For each of 13 crystals that contain selenium, the file records the minimum direct gap, volume per atom and density as calculated with LDA using SIESTA.

| crystal | minimum direct gap (eV) | volume per atom (Å³) | density (g/cm³) |
|---|---|---|---|
| Zn4SeS3 (P-43m) | 2.0 | 19.81 | 4.576 |
| WSeS (P6_3mc) | 1.8 | 18.24 | 8.947 |
| WSeS (Cm) | 1.7 | 18.55 | 8.798 |
| WTeSe (P6_3mc) | 1.4 | 21.83 | 9.898 |
| NaInSe2 (R-3m) | 1.2 | 23.14 | 5.306 |
| ZrSnSeS3 (P3m1) | 1.2 | 22.32 | 4.775 |
| Al2Se3 (P-3m1) | 1.1 | 21.07 | 4.585 |
| ZrSe2 (Pca2_1) | 0.7 | 22.31 | 6.182 |
| ZnCdSeS (P3m1) | 0.7 | 23.02 | 5.209 |
| Sc2SeC (R3m) | 0.6 | 20.08 | 3.739 |
| SnPb4Te4Se (R3m) | 0.4 | 31.42 | 8.122 |
| Ge3Te2Se (P-3m1) | 0.3 | 24.59 | 6.213 |
| InAgSeS (Cc) | 0.2 | 25.07 | 5.527 |

As a rule, though not without exception, a larger minimum direct gap is accompanied by a smaller volume per atom in this set. One counter-example is NaInSe2, whose minimum direct gap of 1.2 eV is larger than the 0.6 eV of Sc2SeC. Even so, its volume per atom is larger, at 23.14 Å³ compared with 20.08 Å³. The 3 crystals that contain tungsten have a mean minimum direct gap of 1.6 eV. For the remaining entries the mean is 0.8 eV. With LDA, volumes generally come out slightly below measured values, and densities slightly above.